Crystals of space group R3 that contain oxygen: computed longitudinal speed of sound, elastic constant C13, Poisson's ratio and volume per atom

For 9 crystals of space group R3 that contain oxygen, longitudinal speed of sound, elastic constant C13, Poisson's ratio and volume per atom were calculated with MACE-MPA-0 in MACE 0.3.16. The table sums up what came out.

```
crystal	longitudinal speed of sound (km/s)	C13 (GPa)	Poisson's ratio	volume per atom (Å³)
InCuGe2O6	5.811	71.9	0.315	11.2
Mg2Zn2Ge3SnO12	6.653	77.9	0.309	10.6
KLiBi2O6	4.164	33.5	0.253	14.4
ScGaIn2O6	6.510	102.7	0.312	12.0
ScAlGaBiO6	5.918	70.0	0.291	11.3
NaZr2BiO6	5.590	61.4	0.281	14.2
In3BiO6	5.100	91.0	0.330	14.1
TiAl3O6	9.440	119.2	0.280	9.2
NiSiBi2O6	4.877	56.1	0.281	11.6
```

The volume per atom is largest for KLiBi2O6, at 14.4 Å³, and smallest for TiAl3O6, at 9.2 Å³. Sorting by volume per atom mostly sorts by longitudinal speed of sound in reverse: crystals with a larger volume per atom generally show a lower longitudinal speed of sound. The trend breaks for ScGaIn2O6 and InCuGe2O6. With 12.0 Å³ against 11.2 Å³, the volume per atom of ScGaIn2O6 is larger, while its longitudinal speed of sound of 6.510 km/s is higher than the 5.811 km/s of InCuGe2O6.